# Calculated minimum optical phonon frequency, band gap and bulk modulus of crystals that contain silicon

The following table presents calculated values of the minimum optical phonon frequency, band gap and bulk modulus for 19 crystals that contain silicon. The calculations were performed in tblite 0.8.0 with GFN1-xTB.

```
crystal     structure  min. optical phonon at Γ (cm⁻¹)  band gap (eV)  bulk modulus (GPa)
Si4SnC5           I-4                            185.4          2.040                 193
Si5SnC6            C2                            168.8          1.966                 195
TiSi3C4         P-4m2                            152.1          0.759                 185
ZrSi5C6          P31m                            148.7          1.326                 186
NbSi4C5         I-4m2                            120.0          0.000                 176
Si5SnN8           I-4                            113.7          2.595                 182
TiSi4C5          P3m1                             99.7          0.563                 192
HfSi4C5            Cm                             92.6          1.326                 176
Si2PbN4            Cc                             79.6          1.458                 145
Si9Ge5             Cm                             69.8          0.348                  79
Si6SnC            R3m                             67.8          0.000                  98
Si6Ge7Sn           R3                             67.0          0.406                  76
SiGe7           P-43m                             60.9          0.192                  70
Si2PbN4        P2_1/m                             54.7          0.987                 104
HfSi5N8            Pm                             51.5          1.826                 163
Si5Ge5PbC          Cm                             50.6          0.000                  82
Si5Ge3PbC3       P3m1                             37.1          0.000                 104
Si4Ge5Sn          R3m                             32.4          0.000                  72
Si4Ge7Sn         P3m1                             26.9          0.000                  70
```

Of the crystals in the table, Si4SnC5 has the highest minimum optical phonon frequency (185.4 cm⁻¹) and Si4Ge7Sn the lowest (26.9 cm⁻¹). The minimum optical phonon frequency and the bulk modulus tend to increase together: crystals with a higher minimum optical phonon frequency mostly show a higher bulk modulus.

Si9Ge5 departs from this tendency: its minimum optical phonon frequency is higher than that of HfSi5N8 (69.8 cm⁻¹ against 51.5 cm⁻¹), yet its bulk modulus is lower (79 GPa against 163 GPa). The same irregularity appears for Si6Ge7Sn relative to Si5Ge3PbC3. Here Si6Ge7Sn has the higher minimum optical phonon frequency of the two, with 67.0 cm⁻¹ against 37.1 cm⁻¹, and yet its bulk modulus is lower, amounting to 76 GPa as against 104 GPa for Si5Ge3PbC3. A mean minimum optical phonon frequency of 49.2 cm⁻¹ is found for the 7 crystals that contain germanium, compared with 111.2 cm⁻¹ for the rest of the table.